Below are 7 sheets that contain chlorine with their layer spacing and band gap. The values come from vdW-DF-cx calculations in SIESTA.

```
crystal,form,layer spacing (Å),band gap (eV)
CoCl2,2 layers,5.836,0.000
CrCl3,2 layers,5.710,1.671
ZrNCl,2 layers,9.260,1.746
CdCl2,4 layers,5.856,3.715
ZnCl2,3 layers,5.460,4.059
YCl3,2 layers,6.030,4.717
AlCl3,2 layers,5.849,5.165
```

The band gap ranges from 0.000 eV for CoCl2 to 5.165 eV for AlCl3. The layer spacing does not follow the band gap in any evident way in these data.